For 17 crystals that contain rubidium, the table reports Young's modulus, elastic constant C13 and density as obtained from calculations with PBEsol. These calculations were carried out in VASP.

```
crystal      structure  Young's modulus (GPa)  C13 (GPa)  density (g/cm³)
Rb3As5O9          P31m                   11.4        6.2              3.7
CsRbCl2          P-3m1                   18.0       10.8              3.2
Rb3I2Br         P4/mmm                   19.9        5.9              4.2
Rb2Au6P2IBr       P3m1                   20.2        9.3              7.6
RbAu3PBr          P3m1                   21.6       10.1              7.7
RbTiPBr2         P-6m2                   24.1       18.4              3.7
RbInTe2         I4/mcm                   26.7        8.0              5.3
Rb2NiO2         I4/mmm                   33.7       18.7              3.9
RbPb2AsBr2       P-6m2                   35.0       22.2              6.3
Rb2KVO8          I-42m                   37.5       18.8              3.5
RbBiTe2           R-3m                   38.1       19.1              6.0
RbYTe2            R-3m                   44.4       19.2              5.0
RbZn4As3        P4/mmm                   50.5       19.9              5.4
Rb2MgF4         I4/mmm                   58.5       25.0              4.0
Rb2BaMgP2O8      P-3m1                  101.4       23.8              4.5
Rb2KNb3O9         P3m1                  104.0       52.0              5.3
RbHf2AlO6       P4/mmm                  219.1       46.6              6.6
```

- RbHf2AlO6 shows the highest Young's modulus in the table, with 219.1 GPa. Rb3As5O9 lies at the other end, with 11.4 GPa.
- The data show a tendency for the Young's modulus and the elastic constant C13 to move together. A crystal with a higher Young's modulus mostly has a higher elastic constant C13.
- One exception concerns RbInTe2 and CsRbCl2. Of the two, RbInTe2 has the higher Young's modulus, at 26.7 GPa compared with 18.0 GPa. Its elastic constant C13 of 8.0 GPa is nevertheless lower than the 10.8 GPa found for CsRbCl2.
- The comparison of RbBiTe2 with RbPb2AsBr2 gives a further counterexample. Although RbBiTe2 has a higher Young's modulus than RbPb2AsBr2 (38.1 GPa against 35.0 GPa), its elastic constant C13 is lower (19.1 GPa against 22.2 GPa).
- The mean Young's modulus is 84.5 GPa over the 6 crystals that contain oxygen. Over all other crystals it is 32.5 GPa.